## Defect formation energy, outward shift of the neighbours and maximum shift of a host atom in a set of point defects in crystals that contain nickel

The table lists 12 point defects in crystals that contain nickel. For each, it gives the defect formation energy, outward shift of the neighbours and maximum shift of a host atom. All values were calculated with PBE in VASP.

```
crystal,crystal structure,defect,defect formation energy (eV),mean outward shift of neighbours (Å),max. shift of a host atom (Å)
Al3NiAg2,P4/mmm,"Ag-on-Ni antisite, cell of 24 atoms",1.99,0.1,0.11
YNi2B2C,I4/mmm,"Y vacancy, cell of 29 atoms",4.36,0.0,0.08
Ti2NiPtSi2,Pmc2_1,"Ti-on-Pt antisite, cell of 24 atoms",1.79,0.0,0.09
CoNiSi2As2,R3m,"Si vacancy (next to 6 As, 3 Co and 1 Ni), cell of 23 atoms",0.09,0.0,0.14
Al4Ni2AgRu,R-3m,"Ni vacancy, cell of 31 atoms",1.29,0.0,0.16
CoNi2RuSi8,P4/mmm,"Ni vacancy, cell of 23 atoms",2.16,0.0,0.28
Ni3Si,Cu3Au type,"Ni vacancy, cell of 31 atoms",0.90,0.0,0.06
Al3Ni2,P-3m1,"Al vacancy (11-fold site), cell of 29 atoms",1.93,0.0,0.15
ZrNi2,cubic Laves,"Zr vacancy, cell of 23 atoms",-0.75,-0.1,0.55
Ni3Sn,P6_3/mmc,"Ni-on-Sn antisite, cell of 24 atoms",0.68,-0.1,0.08
Ti2TaAl11Ni2,P4mm,"Al vacancy (site 7 of 7), cell of 31 atoms",0.37,-0.1,0.15
CoNiSi,half-Heusler,"Si-on-Co antisite, cell of 24 atoms",-1.43,-0.1,0.09
```

There is a trend here. Where the defect formation energy is higher, the outward shift of the neighbours is mostly larger as well. An exception is the Y vacancy in YNi2B2C compared with the Ag-on-Ni antisite in Al3NiAg2. Its defect formation energy is higher: 4.36 eV versus 1.99 eV. Its outward shift of the neighbours is smaller: 0.0 Å versus 0.1 Å. The top value of the defect formation energy belongs to the Y vacancy in YNi2B2C: 4.36 eV. The bottom value belongs to the Si-on-Co antisite in CoNiSi: -1.43 eV.

Two conventions apply. The defects are neutral. Atoms are exchanged with the pure elements.